# Table of formation energy and band gap for crystals that contain cadmium

The table holds calculated formation energy and band gap for 14 crystals that contain cadmium. The method was PBEsol, and the program was the unnamed code.

```
crystal             formation energy (eV/atom)  band gap (eV)
Al2CdAg5 (Pmm2)                          -0.09           0.00
AlCd2AgTe4 (P1)                          -0.31           0.20
Zn2CdCo6Si3 (Cmmm)                       -0.37           0.00
CdPt2Se3 (P-3m1)                         -0.42           0.00
MnCd3Se4 (Pmm2)                          -0.49           0.56
Cr2CdS4 (spinel)                         -0.72           0.19
Zn4CdS5 (R3m)                            -0.77           1.53
ZnCd2CuO4 (P3m1)                         -0.90           0.00
Ba4CdSnAs4 (Cm)                          -0.90           0.00
ZnCdSn2O4 (P4/mmm)                       -0.91           0.00
Zn2Cd3O5 (I4/mmm)                        -1.14           0.00
MnZn5Cd2O8 (P3m1)                        -1.29           0.00
Mg3Zn2CdO6 (P31m)                        -1.99           1.28
Y2CdSiO6 (R-3)                           -2.82           3.54
```

There is no clear connection between the band gap and the formation energy in these data.